Calculations with PBE, performed in VASP 6.6.1, provide the distance to the site's neighbours, change in volume per atom and substitution energy of 8 silver-doped crystals, which are shown in the table.

```
crystal   crystal structure                                                                 defect  mean distance to neighbours (Å)  change in volume (%)  substitution energy (eV)
TaAl5CuW             P4/mmm                                             Ag-doped, cell of 32 atoms                           2.8196                 1.289                      0.93
ScNi2           cubic Laves                                             Ag-doped, cell of 24 atoms                           2.5476                 2.641                      1.11
SrCu2Sb2               Cmme                                             Ag-doped, cell of 30 atoms                           2.8434                 1.470                      0.14
LuInCu2             Heusler                                             Ag-doped, cell of 32 atoms                           2.8159                −0.356                      0.72
PdPt3Si4                 Pm                                             Ag-doped, cell of 32 atoms                           2.7353                 0.851                      2.03
TlBi2                P6/mmm                                             Ag-doped, cell of 36 atoms                           3.6171                −1.240                      0.54
Na2Pt                  Cmcm  Ag-doped, +1.5% biaxial strain in the (10-10) plane, cell of 24 atoms                           3.2377                 0.850                     −0.22
Al3NiCu                P3m1                                             Ag-doped, cell of 30 atoms                           2.6790                 2.386                      1.98
```

Of all the entries, Ag-doped TlBi2 shows the smallest change in volume per atom and Ag-doped ScNi2 the largest, with values of −1.240 % and 2.641 % respectively. In general, the distance to the site's neighbours is smaller where the change in volume per atom is larger, with some exceptions. A case that does not fit is that of Ag-doped SrCu2Sb2 and Ag-doped LuInCu2. The change in volume per atom is 1.470 % for Ag-doped SrCu2Sb2 and −0.356 % for Ag-doped LuInCu2, and the distance to the site's neighbours is 2.8434 Å and 2.8159 Å, so the crystal with the larger change in volume per atom here has the larger distance to the site's neighbours.

Defect energies here refer to neutral defects and to atoms exchanged with the pure elements.